### Calculated band gaps for crystals of space group P-4m2 that contain oxygen

Calculated band gaps for 8 crystals of space group P-4m2 that contain oxygen are tabulated here. Method: optB88-vdW, program: VASP 6.6.1. Before these runs, all structures were relaxed using PBE. The mean atomic mass is not a calculated result. It follows from the formula.

| crystal | mean atomic mass (u) | band gap (eV) |
|---|---|---|
| ZrNbO4 | 41 | 0.0 |
| ZrGeO4 | 38 | 1.0 |
| ZrTi3O8 | 30 | 2.1 |
| ZrGe3O8 | 36 | 2.2 |
| ZrSiO4 | 31 | 2.2 |
| ZrTiO4 | 34 | 2.4 |
| ZrSi3O8 | 25 | 3.5 |
| ZrHfO4 | 56 | 4.3 |

The band gap is largest for ZrHfO4 and smallest for ZrNbO4, at 4.3 eV and 0.0 eV. Knowing the band gap of a crystal here says little about its mean atomic mass.